# Calculated band gaps for crystals of space group I4_1/amd

We consider 8 crystals of space group I4_1/amd. Their band gaps were computed in CP2K at the PBE level and are listed below. The structures used here come from an earlier relaxation with PBEsol. Unlike the other columns, the mean atomic mass requires no calculation. The formula determines it.

```
crystal,mean atomic mass (u),band gap (eV)
Mn2ZnO4,34.2,0.34
LaSi2,65.0,0.00
LaPO4,39.0,5.67
CaLi4N2,13.7,1.41
BaAg2O2,77.0,1.87
NbO2,41.6,0.00
Ti2N,36.6,0.00
BaSi2,64.5,0.00
```

In this table, the band gap and the mean atomic mass show no clear relation.